## Films with (11-20) faces that contain tellurium: mean nearest-neighbour distance, band gap and work function

The table below lists the mean nearest-neighbour distance, band gap and work function of 15 films with (11-20) faces that contain tellurium. I calculated all values with PBEsol in VASP.

| crystal | crystal structure | film | mean nearest-neighbour distance (Å) | band gap (eV) | work function (eV) |
|---|---|---|---|---|---|
| NiTeSe(11-20) | P3m1 | 9.3 Å | 2.364 | 0.0 | 4.81 |
| V2Te2S(11-20) | P-6m2 | 7.5 Å | 2.410 | 0.0 | 4.92 |
| PtTeSe(11-20) | P3m1 | 9.8 Å | 2.496 | 0.0 | 4.75 |
| NiTe(11-20) | NiAs type | 7.9 Å | 2.507 | 0.0 | 4.63 |
| PdTeSe(11-20) | P3m1 | 5.9 Å | 2.515 | 0.0 | 4.97 |
| MnFeTe2(11-20) | P-3m1 | 6.1 Å | 2.521 | 0.0 | 4.43 |
| PdTe2(11-20) | CdI2 type | 4.0 Å | 2.560 | 0.0 | 4.25 |
| PdPtTe2(11-20) | P-3m1 | 6.3 Å | 2.653 | 0.0 | 4.71 |
| MnTe(11-20) | NiAs type | 6.2 Å | 2.664 | 0.0 | 4.43 |
| GaInTe2(11-20) | R-3m | 8.4 Å | 2.795 | 0.0 | 4.60 |
| AgSbTe2(11-20) | R-3m | 6.4 Å | 2.874 | 0.0 | 4.61 |
| BiSbTe(11-20) | P3m1 | 4.4 Å | 2.897 | 0.0 | 4.29 |
| LuTe(11-20) | NiAs type | 10.0 Å | 2.914 | 0.0 | 3.21 |
| Bi4Te2Se(11-20) | R-3m | 11.0 Å | 2.954 | 0.0 | 4.25 |
| KNdTe2(11-20) | R-3m | 4.6 Å | 3.111 | 0.0 | 4.59 |

The largest mean nearest-neighbour distance in the table belongs to KNdTe2(11-20), at 3.111 Å, and the smallest to NiTeSe(11-20), at 2.364 Å. Crystals with a larger work function mostly turn out to have a smaller mean nearest-neighbour distance. The rule does not hold for KNdTe2(11-20) compared with PdTe2(11-20). Its work function is larger (4.59 eV versus 4.25 eV), but its mean nearest-neighbour distance is larger (3.111 Å versus 2.560 Å). I find NiTe(11-20) and KNdTe2(11-20) close in work function (4.63 eV and 4.59 eV) but well apart in mean nearest-neighbour distance (2.507 Å and 3.111 Å).